Crystals of space group Fm-3m that contain oxygen: band gap, effective electron mass and lattice parameter a

Below are calculated values of band gap, effective electron mass and lattice parameter a for 10 crystals of space group Fm-3m that contain oxygen. The calculations used r2SCAN in VASP. Mean atomic masses are taken from the formulas.

```
crystal    mean atomic mass (u)  band gap (eV)  electron mass (mₑ)  a (Å)
CaSn2PbO6                 58.07          2.402                 0.3   8.11
Sr2GaSbO6                 46.27          1.809                 0.2   7.89
TaAlSn2O6                 54.13          2.241                 0.3   7.81
Sr2SnPbO6                 59.71          0.468                 0.1   8.30
ZrHfPb2O6                 78.01          2.901                 0.3   8.28
Ba3WO6                    69.18          3.125                 0.7   8.86
Sr2CaMoO6                 40.73          2.451                 0.9   8.26
Ca2TiSiO6                 25.21          2.882                 1.1   7.42
ZrSn2PbO6                 63.18          2.153                 0.3   8.37
La2ScAlO6                 44.58          3.670                 0.6   7.82
```

Of all entries, Ca2TiSiO6 shows the largest effective electron mass (1.1 mₑ). The smallest effective electron mass belongs to Sr2SnPbO6 (0.1 mₑ). In this table, the band gap tends to be larger where the effective electron mass is larger. Ca2TiSiO6 and La2ScAlO6 do not fit the tendency. The effective electron mass is 1.1 mₑ for Ca2TiSiO6 and 0.6 mₑ for La2ScAlO6. The band gap is 2.882 eV for Ca2TiSiO6 and 3.670 eV for La2ScAlO6, so the band gap of Ca2TiSiO6 is smaller. The mean effective electron mass is 0.8 mₑ for the 3 crystals that contain calcium. It is 0.4 mₑ for the remaining ones.